Table of surface energy and band gap for films with (110) faces that contain fluorine

The table below lists the surface energy and band gap of 15 films with (110) faces that contain fluorine, all calculated with PBEsol in GPAW 26.7.0.

| crystal | crystal structure | film | surface energy (J/m²) | band gap (eV) |
|---|---|---|---|---|
| CsBrF(110) | I4/mmm | 6.1 Å | 0.081 | 2.714 |
| Cs2SiF6(110) | Fm-3m | 12.5 Å | 0.155 | 6.558 |
| CsRbNiF6(110) | F-43m | 9.2 Å | 0.161 | 1.493 |
| Rb2NiF6(110) | Fm-3m | 11.9 Å | 0.179 | 1.480 |
| NaTlGeF6(110) | F-43m | 11.7 Å | 0.226 | 5.103 |
| Na2HF(110) | P4/mmm | 4.7 Å | 0.244 | 3.888 |
| CsF(110) | rock salt | 10.5 Å | 0.273 | 4.361 |
| Cs2InAgF6(110) | Fm-3m | 12.7 Å | 0.301 | 2.064 |
| Cs2NaFeF6(110) | Fm-3m | 6.1 Å | 0.360 | 1.464 |
| MgZnHF3(110) | Cmcm | 4.5 Å | 0.437 | 5.923 |
| SrF2(110) | fluorite | 14.3 Å | 0.577 | 5.636 |
| LaVN2F2(110) | Imma | 8.0 Å | 0.600 | 1.513 |
| CaHF(110) | half-Heusler | 9.5 Å | 0.606 | 3.859 |
| NaF(110) | rock salt | 9.8 Å | 0.648 | 4.972 |
| ZrNF(110) | half-Heusler | 5.5 Å | 1.233 | 2.535 |

ZrNF(110) has the highest surface energy here, 1.233 J/m², while CsBrF(110) has the lowest surface energy, 0.081 J/m². Sorting by surface energy leaves the band gap without a clear pattern. Compare LaVN2F2(110) and CaHF(110). Their surface energies are close, at 0.600 J/m² and 0.606 J/m², while the band gap is 1.513 eV for LaVN2F2(110) and 3.859 eV for CaHF(110).